Calculated band gap, density and mean nearest-neighbour distance for crystals that contain titanium

We start from a table of 6 crystals that contain titanium. The columns give the band gap, density and mean nearest-neighbour distance, which were obtained from PBE calculations run in GPAW.

| crystal | structure | band gap (eV) | density (g/cm³) | mean nearest-neighbour distance (Å) |
|---|---|---|---|---|
| ZrHf2TiC2N2 | P3m1 | 0.000 | 9.66 | 2.26 |
| HfTiSi2C4 | P3m1 | 1.017 | 5.45 | 1.96 |
| TiFe6Si6 | P6/mmm | 0.000 | 5.80 | 2.41 |
| HfTi3N4 | P4/mmm | 0.000 | 7.64 | 2.11 |
| BaSrTi2O6 | P4/mmm | 1.783 | 5.46 | 2.15 |
| BaSrTi2O6 | Pm | 2.172 | 5.37 | 2.06 |

Among the crystals, 3 contain hafnium. Their band gap averages 0.339 eV, and that of the other crystals averages 1.318 eV. Comparing the columns, crystals with a larger band gap mostly have a lower density. Compare BaSrTi2O6 (P4/mmm) and HfTiSi2C4. BaSrTi2O6 (P4/mmm) has the larger band gap, 1.783 eV against 1.017 eV. But its density, 5.46 g/cm³, is higher than the 5.45 g/cm³ of HfTiSi2C4.